Results for crystals that contain lithium: volume per atom, formation energy and band gap on the k-point mesh

Using VASP at the PBE+U level, we obtain the volume per atom, formation energy and band gap on the k-point mesh of 10 crystals that contain lithium, listed in the table. Gaps under 0.1 eV are given as zero.

| crystal | structure | volume per atom (Å³) | formation energy (eV/atom) | gap on the k-point mesh (eV) |
|---|---|---|---|---|
| LiMn3F7 | C2/c | 13.43 | -2.883 | 2.53 |
| Li6FeB4O10 | P-1 | 9.76 | -2.581 | 3.89 |
| Li8NiO5F | P6_3 | 9.62 | -2.063 | 2.15 |
| LiEuBi | Pnma | 28.76 | -0.828 | 0.26 |
| Li3V3NiO8 | C2 | 9.87 | -2.276 | 1.28 |
| Li5VO4F | Cm | 9.41 | -2.481 | 1.95 |
| LiMn3CrO8 | R3m | 10.99 | -2.030 | 1.43 |
| LiNi2AgO4 | P6_3/mmc | 11.35 | -1.070 | 0.00 |
| LiFe3O2F6 | P2_1/c | 11.16 | -2.500 | 2.62 |
| Li2MnP2O7 | C2/c | 13.28 | -2.664 | 3.47 |

Crystals with a higher formation energy mostly have a smaller band gap on the k-point mesh. A comparison of Li6FeB4O10 and LiMn3F7 runs against this tendency. Li6FeB4O10 has the higher formation energy of the two (-2.581 eV/atom against -2.883 eV/atom), while its band gap on the k-point mesh (3.89 eV) is larger than that of LiMn3F7 (2.53 eV). Grouping the 3 crystals that contain nickel gives a mean band gap on the k-point mesh of 1.14 eV. Outside this group the mean is 2.31 eV. Li6FeB4O10 gives the largest band gap on the k-point mesh, 3.89 eV. At the other end, LiNi2AgO4 gives 0.00 eV.